## Crystals of three elements and their computed birefringence and minimum direct gap

For 15 crystals of three elements I ran LDA calculations in Quantum ESPRESSO 7.5. The table shows the resulting birefringence and minimum direct gap. I took the crystal structures from an earlier relaxation with PBEsol and did not relax them again. The mean atomic mass isn't a calculated result. It follows directly from the formula.

```
crystal                    birefringence, extraordinary less ordinary index  minimum direct gap (eV)  mean atomic mass (u)
AlIn3N4 (P-43m)                                                      0.0000                     0.59                    53
BaSnO3 (cubic perovskite)                                            0.0000                     1.23                    61
Ca3AsCl3 (Pm-3m)                                                     0.0000                     1.56                    43
Cs2PtCl6 (Fm-3m)                                                     0.0000                     1.87                    75
Ca3SeS2 (P-6m2)                                                      0.0656                     2.39                    44
Ga3AlN4 (P-43m)                                                      0.0000                     2.40                    37
ScAl3N4 (P3m1)                                                      -0.0087                     2.95                    23
KNbO3 (R3m)                                                         -0.0870                     2.99                    36
NaAgCl2 (P4/mmm)                                                     0.0049                     3.16                    50
RbLaO2 (R-3m)                                                       -0.1590                     3.28                    64
GaBN2 (R3m)                                                          0.0560                     3.44                    27
SrHfO3 (R3m)                                                        -0.0014                     4.06                    63
Cs3BrCl2 (P-6m2)                                                     0.0363                     4.18                    92
ZrHfO4 (P-4m2)                                                      -0.1116                     4.32                    56
Cs2SiF6 (Fm-3m)                                                      0.0000                     7.02                    45
```

- I get the highest birefringence for Ca3SeS2, 0.0656, and the lowest birefringence for RbLaO2, -0.1590.
- In this set, the minimum direct gap and the birefringence don't seem to be connected in any obvious way.
- Averaged over the 5 crystals that contain oxygen, the birefringence is -0.0718. For the rest it is 0.0154.